The table below lists the maximum gap near the Fermi level and substitution energy of 14 antimony-doped crystals, as calculated with PBEsol in GPAW.

| crystal | crystal structure | defect | max. gap near the Fermi level (eV) | substitution energy (eV) |
|---|---|---|---|---|
| MgTiO3 | R3c | Sb-doped, cell of 40 atoms | 2.80 | 5.99 |
| ZrTi2Pb3O9 | Pm | Sb-doped, cell of 30 atoms | 2.21 | 1.23 |
| Si5SnC6 | R3 | Sb-doped, cell of 48 atoms | 2.19 | 2.14 |
| RbKTiCl6 | F-43m | Sb-doped, cell of 36 atoms | 1.32 | 4.40 |
| RbKSn2O3 | R-3m | Sb-doped, cell of 28 atoms | 0.82 | 1.32 |
| Zn2TeSe | P-4m2 | Sb-doped, cell of 32 atoms | 0.70 | 1.60 |
| Si | diamond | Sb-doped, cell of 54 atoms | 0.47 | 0.86 |
| Si9Ge5 | R3m | Sb-doped, cell of 42 atoms | 0.43 | 1.03 |
| SiGe | Imm2 | Sb-doped, +1.2% biaxial strain in the (110) plane, cell of 32 atoms | 0.33 | 0.95 |
| Cd5HgS6 | P3m1 | Sb-doped, cell of 36 atoms | 0.27 | 2.62 |
| Si7Ge | Pmm2 | Sb-doped, cell of 32 atoms | 0.27 | 0.84 |
| CdAs2 | I4_122 | Sb-doped, cell of 24 atoms | 0.23 | 0.17 |
| SiGe3 | R3m | Sb-doped, cell of 28 atoms | 0.21 | 0.87 |
| Sn3Te2Se | P-3m1 | Sb-doped, −0.75% biaxial strain in the (0001) plane, cell of 24 atoms | 0.21 | 0.98 |

- Crystals with a larger maximum gap near the Fermi level mostly have a higher substitution energy as well.
- An exception is found in Sb-doped ZrTi2Pb3O9 and Sb-doped Cd5HgS6: Sb-doped ZrTi2Pb3O9 has the larger maximum gap near the Fermi level of the two (2.21 eV against 0.27 eV), yet its substitution energy is lower than that of Sb-doped Cd5HgS6 (1.23 eV against 2.62 eV).
- Sb-doped MgTiO3 is found to have the highest substitution energy in the table (5.99 eV), while Sb-doped CdAs2 has the lowest (0.17 eV).

The energies listed apply to neutral defects, where atoms are exchanged with the pure elements.